# Calculated density and volume per atom of crystals that contain lanthanum

Quantum ESPRESSO was used with PBEsol to calculate the density and volume per atom of 18 crystals that contain lanthanum. The table gives the results. The mean atomic mass is not a calculated result. It follows from the formula.

| crystal | density (g/cm³) | volume per atom (Å³) | mean atomic mass (u) |
|---|---|---|---|
| Sr6CaLa7 (Pm) | 4.494 | 40.6 | 109.87 |
| La3GaIn4 (I4/mcm) | 7.144 | 27.5 | 118.22 |
| La2Ge (P6_3/mmc) | 7.176 | 27.0 | 116.82 |
| LaSBr (P4/nmm) | 5.566 | 25.0 | 83.62 |
| La2Mn2I (P-6m2) | 6.990 | 24.4 | 102.92 |
| Ba3LaSi8 (Cmmm) | 4.584 | 23.4 | 64.63 |
| NaLaSO (P4/nmm) | 4.502 | 19.4 | 52.49 |
| LaIr3SiGe (P-6m2) | 13.311 | 17.0 | 136.05 |
| LaScInN3 (Imm2) | 6.512 | 14.5 | 56.78 |
| Ca2LaTaO6 (C2/m) | 5.880 | 14.0 | 49.60 |
| La4NiCuO8 (Cmmm) | 6.843 | 14.0 | 57.56 |
| SrLaGaO4 (I4mm) | 6.500 | 13.1 | 51.46 |
| La2GaInO6 (R-3) | 7.256 | 12.8 | 55.84 |
| LaYScAlO6 (R3) | 5.350 | 12.3 | 39.57 |
| LaVO3 (R-3c) | 6.787 | 11.6 | 47.57 |
| LaCrO3 (cubic perovskite) | 6.955 | 11.4 | 47.78 |
| La2Y2ScAl3O12 (P-4) | 5.862 | 11.0 | 38.68 |
| LaYAl2O6 (Pmma) | 5.985 | 10.5 | 37.78 |

For Sr6CaLa7, the volume per atom is 40.6 Å³. No other crystal here reaches that. At the other end stands LaYAl2O6, with 10.5 Å³. In most pairs of crystals, the one with the higher mean atomic mass also has the larger volume per atom. Check LaIr3SiGe and LaSBr for yourself. LaIr3SiGe has the higher mean atomic mass (136.05 u, against 83.62 u for LaSBr), yet its volume per atom (17.0 Å³) is smaller than that of LaSBr (25.0 Å³). Of the crystals listed, 10 contain oxygen. Their volume per atom averages 13.0 Å³, against 24.9 Å³ for the others.